## Calculated minimum direct gaps of crystals that contain nitrogen

We consider here 12 crystals that contain nitrogen, whose minimum direct gaps were computed with rev-vdW-DF2 in CP2K and are listed in the table that follows. Before these calculations, the structures were relaxed using PBE. The mean atomic mass depends only on the formula and is therefore not a calculated quantity.

| crystal | structure | minimum direct gap (eV) | mean atomic mass (u) |
|---|---|---|---|
| MgGe2PbN4 | Cm | 1.324 | 54.1 |
| Ge3Sn3N8 | R3 | 0.568 | 49.0 |
| Sc2AlN3 | I4/mmm | 0.423 | 26.5 |
| ScAlN2 | Pna2_1 | 3.061 | 25.0 |
| BaNa2MgPNO8 | P3 | 4.522 | 27.2 |
| Sc2InN3 | Immm | 1.629 | 41.1 |
| YTaN2F2 | P-4m2 | 2.049 | 56.0 |
| Y2Sc2InN5 | I4/mmm | 0.314 | 45.3 |
| YScInN3 | P-3m1 | 0.922 | 48.5 |
| ScInBN3 | P-3m1 | 0.863 | 35.4 |
| Zr3Ge3N8 | R3 | 1.300 | 43.1 |
| ZnSiN2 | Pna2_1 | 3.469 | 30.4 |

The extremes of minimum direct gap are found in BaNa2MgPNO8 (4.522 eV) and Y2Sc2InN5 (0.314 eV). As far as these crystals are concerned, the minimum direct gap and the mean atomic mass seem to vary independently. A mean minimum direct gap of 0.932 eV is found for the 4 crystals that contain indium, and one of 2.090 eV for the remaining crystals.